Maximum zone-centre phonon frequency without LO shift and elastic constant C12 of crystals that contain titanium

Each of the 12 crystals that contain titanium below appears with its maximum zone-centre phonon frequency without LO shift and elastic constant C12. The values come from calculations with PET-OMat-S in UPET 0.3.1. Whether all of these crystals can be made is a question that calculations of this kind do not answer, and some of them exist only on paper.

```
crystal             max. phonon at Γ, no LO shift (cm⁻¹)  C12 (GPa)
TiAgIr2 (P4/mmm)                                     212      148.6
TiTaCo3Ru3 (P4mm)                                    240      169.6
TiAlCo (P3m1)                                        302       49.1
TiAl2Pt3 (P-3m1)                                     314      149.6
HfTiSi (P4/nmm)                                      339      127.8
Ti4Si3Ge (R3)                                        381      186.9
Zr2HfTiN4 (P4/mmm)                                   513      119.9
TiTa2Nb2N5 (R3m)                                     528      164.5
TiMo2N3 (P-6m2)                                      571      180.6
HfTi2CN2 (P-3m1)                                     624      137.5
Li2TiZnO4 (P-6m2)                                    707      131.8
TiMoC (I-4m2)                                        720      138.7
```

Knowing the maximum zone-centre phonon frequency without LO shift of a crystal here tells little about its elastic constant C12. Averaged over the 4 crystals that contain nitrogen, the maximum zone-centre phonon frequency without LO shift comes to 559 cm⁻¹, compared with 402 cm⁻¹ for the rest.